In this table you will find 17 crystals of space group C2/m. I computed their Debye temperature and maximum zone-centre phonon frequency without LO shift with PBEsol, running the unnamed code.

```
crystal,elastic Debye temperature (K),"max. phonon at Γ, no LO shift (cm⁻¹)"
Sn6Te5Se,224.8,125.7
Tl2BiSbTe4,170.7,129.0
GeSn5Se6,259.2,145.2
Pb7Te2S5,210.2,211.8
Ba2Na4SrCaBi4,186.5,213.9
W6Mo,384.8,240.8
CdPb5S6,221.3,243.3
YSc5N6,827.6,645.4
GdGaO3,395.5,648.1
Sc4AlGaN6,825.4,659.9
AlInCu2O4,449.3,705.3
TiV3O8,768.8,712.5
Ti6C5,886.0,720.0
MgSb2O6,422.9,775.1
Al4SnO8,682.6,842.8
MgNb2O6,460.6,853.8
Lu2Si2O7,466.3,1079.7
```

I find the highest Debye temperature for Ti6C5, at 886.0 K, and the lowest for Tl2BiSbTe4, at 170.7 K. As a rough rule, the higher the maximum zone-centre phonon frequency without LO shift, the higher the Debye temperature, with some exceptions. Not every pair fits. For MgSb2O6 and YSc5N6 the maximum zone-centre phonon frequency without LO shift is 775.1 cm⁻¹ and 645.4 cm⁻¹, the Debye temperature 422.9 K and 827.6 K, so MgSb2O6 has the lower Debye temperature in spite of its higher maximum zone-centre phonon frequency without LO shift.